# Computed work function and mean nearest-neighbour distance for films that contain tungsten

Below are 10 films that contain tungsten with their work function and mean nearest-neighbour distance. All values were calculated with LDA in GPAW.

```
crystal          crystal structure                     film  work function (eV)  mean nearest-neighbour distance (Å)
TaNbW2O8(010)                 Cmmm                   10.4 Å               5.046                                 1.95
PtW3Si3Ge2(100)                  –  12 Å, Pt at the surface               4.935                                 2.50
W3Si4Ge2(010)                 C2/m                    9.1 Å               4.630                                 2.51
VReW(001)                        –   13 Å, V at the surface               4.663                                 2.53
ReWMo(001)                       –  13 Å, Mo at the surface               4.976                                 2.63
WMo2(010)                     Cmmm                    6.6 Å               5.062                                 2.63
WMo(110)                         –    9 Å, W at the surface               5.098                                 2.64
Nb2W3Mo2(100)                 C2/m                   14.8 Å               4.125                                 2.67
Nb2W7(001)                       –  14 Å, Nb at the surface               4.176                                 2.70
Au2W7(001)                       –  14 Å, Au at the surface               5.355                                 2.71
```

The work function is largest for Au2W7(001), at 5.355 eV, and smallest for Nb2W3Mo2(100), at 4.125 eV. Comparing mean nearest-neighbour distance with work function across these crystals, I find no recognisable pattern. If you take the 3 crystals that contain niobium, their mean work function comes to 4.449 eV, against 4.960 eV for the remainder.